For 9 phosphorus vacancies, the table shows defect formation energy and maximum shift of a host atom. These are results of r2SCAN calculations run in GPAW.

```
crystal    crystal structure                                                    defect  defect formation energy (eV)  max. shift of a host atom (Å)
B6P                     R-3m                               P vacancy, cell of 27 atoms                          6.61                          0.068
Nb2AsP                    Cm                 P vacancy (site 2 of 2), cell of 23 atoms                          4.68                          0.069
Ta2WMoP4                  Cm  P vacancy (next to 1 Mo, 2 Ta and 3 W), cell of 23 atoms                          3.72                          0.093
Al4As3P                 Pmm2                               P vacancy, cell of 31 atoms                          4.77                          0.262
Hf3Si3P8                  C2                 P vacancy (site 4 of 4), cell of 27 atoms                          1.27                          0.304
B2PN                    P3m1                               P vacancy, cell of 35 atoms                          2.72                          0.315
Na3P                P6_3/mmc                               P vacancy, cell of 23 atoms                          3.32                          0.351
AlP                     Pa-3                               P vacancy, cell of 31 atoms                          2.54                          0.523
AlIn2SbP2               Imm2       P vacancy (next to 2 Al and 2 In), cell of 29 atoms                          3.47                          0.644
```

Crystals with a larger maximum shift of a host atom mostly have a lower defect formation energy. One exception: the P vacancy in AlIn2SbP2 has a larger maximum shift of a host atom than the P vacancy in Hf3Si3P8, 0.644 Å against 0.304 Å, but a higher defect formation energy, 3.47 eV against 1.27 eV. Of the crystals listed, the P vacancy in AlIn2SbP2 has the largest maximum shift of a host atom (0.644 Å). The smallest belongs to the P vacancy in B6P (0.068 Å). The 3 crystals that contain aluminium have a mean maximum shift of a host atom of 0.476 Å. The others average 0.200 Å. Only neutral defects are considered. Atoms added or removed are exchanged with the pure elements.